Formation energy, mean nearest-neighbour distance and density of states near the Fermi level of crystals of space group P4/mmm from calculation

Here we gather the calculated formation energy, mean nearest-neighbour distance and density of states near the Fermi level of 14 crystals of space group P4/mmm. Every value was obtained with PBE using CP2K 2026.2.

```
crystal    formation energy (eV/atom)  mean nearest-neighbour distance (Å)  DOS within 0.2 eV of the Fermi level (states/eV per atom)
InRe6GeC2                        0.52                                 2.22                                                       0.95
CdPtS2                          -0.16                                 2.63                                                       0.32
Cd2SbI                          -0.19                                 3.11                                                       0.33
ZrVB2                           -0.25                                 2.30                                                       0.39
CsCu4Se3                        -0.35                                 2.63                                                       0.48
Li3SeS2                         -0.74                                 2.69                                                       0.32
MoSeO6                          -0.75                                 1.90                                                       0.58
Al2RhIr                         -0.98                                 2.61                                                       0.31
HfTaN2                          -1.45                                 2.23                                                       0.39
ScAlGa2O6                       -1.48                                 2.02                                                       0.67
ZrHfCO                          -1.71                                 2.30                                                       0.36
ReMoO6                          -1.79                                 1.88                                                       0.16
Sr2TiZnO6                       -2.29                                 2.13                                                       0.77
Ba2TiVO6                        -2.87                                 2.16                                                       0.23
```

Knowing the density of states near the Fermi level of a crystal in this table tells us little about its mean nearest-neighbour distance, since the two are not related in any evident way.